For 11 crystals of space group R-3m, this entry gives density and effective hole mass as obtained from PBEsol calculations in GPAW.

```
crystal      density (g/cm³)  hole mass (mₑ)
MnS                     4.52             0.2
KNa4AuSb2               4.13             0.3
Zr3Hf3N8                8.28             0.6
MgHgS2                  5.02             1.0
MgSnN2                  6.35             1.0
BaGeO3                  6.56             1.6
CsIF2                   4.69             1.8
Ga4Br7                  4.17             2.0
K4TaAlCl12              2.76             2.1
MnTl4SnF12              6.53             2.5
Ca3Ta4SnO14             6.87             2.5
```

No clear relation between effective hole mass and density appears in this table. Of the crystals listed, Zr3Hf3N8 has the highest density, 8.28 g/cm³, and K4TaAlCl12 the lowest, 2.76 g/cm³. The 3 crystals that contain tin have a mean density of 6.58 g/cm³. The others average 5.02 g/cm³.